### Results: substitution energy, change in volume per atom and distance to the site's neighbours of point defects in crystals that contain gallium

Calculated values of substitution energy, change in volume per atom and distance to the site's neighbours are given for 11 point defects in crystals that contain gallium. All calculations were carried out in UPET at the PET-MAD-S 1.6+D3(BJ) level.

```
crystal	crystal structure	defect	substitution energy (eV)	change in volume (%)	mean distance to neighbours (Å)
Al2Ga3As5	Cm	C-doped, cell of 30 atoms	2.0	-4.336	2.0116
Ga5As3P2	R3m	N-doped, cell of 40 atoms	1.4	-2.502	2.0891
GaAl3As4	P-43m	Be-doped, cell of 32 atoms	0.6	-1.693	2.2811
Al3Ga3Sb5As	Cm	Se-doped, cell of 24 atoms	-0.7	-1.522	2.5960
AlGaSbAs	P3m1	Se-doped, −2% biaxial strain in the (0001) plane, cell of 36 atoms	-0.8	-0.528	2.5379
GaP	R-3m	Ge-doped, +0.75% biaxial strain in the (0001) plane, cell of 28 atoms	0.8	0.117	2.3662
AlGaIn2As2P2	Cm	Sn-doped, cell of 32 atoms	0.6	0.190	2.5416
Ga2TeSe	R3m	I-doped, −1% biaxial strain in the (0001) plane, cell of 28 atoms	0.4	0.528	2.7728
Ga2SbP	P-4m2	As-doped, cell of 32 atoms	0.0	0.718	2.4832
GaIn3N4	Cm	Cd-doped, +1.2% biaxial strain in the (001) plane, cell of 32 atoms	2.6	1.237	2.2418
GaBP2	R3m	Sn-doped, cell of 28 atoms	1.5	1.852	2.4070
```

The substitution energies range from −0.8 eV for Se-doped AlGaSbAs to 2.6 eV for Cd-doped GaIn3N4. In general, the substitution energy is lower where the distance to the site's neighbours is larger. This does not hold for I-doped Ga2TeSe compared with Se-doped AlGaSbAs. With a larger distance to the site's neighbours, 2.7728 Å versus 2.5379 Å, I-doped Ga2TeSe nonetheless has a higher substitution energy, 0.4 eV versus −0.8 eV. Similarly, the results for Sn-doped AlGaIn2As2P2 and As-doped Ga2SbP do not fit the tendency. With 2.5416 Å and 2.4832 Å, respectively, the distance to the site's neighbours is larger for Sn-doped AlGaIn2As2P2, but the substitution energy of Sn-doped AlGaIn2As2P2, 0.6 eV, is higher than that of As-doped Ga2SbP, 0.0 eV. Se-doped AlGaSbAs and Sn-doped AlGaIn2As2P2 have nearly the same distance to the site's neighbours (2.5379 Å and 2.5416 Å) but clearly different substitution energies (−0.8 eV and 0.6 eV). Separating the 3 crystals that contain antimony from the others gives mean substitution energies of −0.5 eV and 1.2 eV, respectively.

The defects are neutral, and their energies refer to atoms exchanged with the pure elements.